Below are calculated values for 7 films with (100) faces. The table gives the electron affinity, ionisation energy, band gap and surface energy, computed with PBE in VASP 6.6.1.

```
crystal          crystal structure    film  electron affinity (eV)  ionisation energy (eV)  band gap (eV)  surface energy (J/m²)
ZrTiO4(100)                  I-4m2   5.9 Å                   4.064                    6.63          2.568                  0.658
SrZrO3(100)                   Pnma   8.8 Å                   2.205                    5.75          3.542                  1.096
Al3AsP2(100)                 I-4m2   9.9 Å                   4.608                    5.51          0.902                  0.826
CuBiSCl2(100)                 Cmcm   8.0 Å                   4.392                    5.33          0.936                  0.189
Si2C(100)                     Imm2   6.5 Å                   4.841                    5.18          0.339                  1.564
MgZnO2(100)                   Pmmn   7.6 Å                   4.336                    4.81          0.477                  1.760
Sc3AlIn2N6(100)               C2/m  13.5 Å                   2.357                    3.85          1.491                  0.739
```

The electron affinity ranges from 2.205 eV for SrZrO3(100) to 4.841 eV for Si2C(100). As a tendency, the band gap is smaller in crystals whose electron affinity is larger. An exception to the trend: ZrTiO4(100) has a larger electron affinity than Sc3AlIn2N6(100) (4.064 eV against 2.357 eV), but a larger band gap (2.568 eV against 1.491 eV).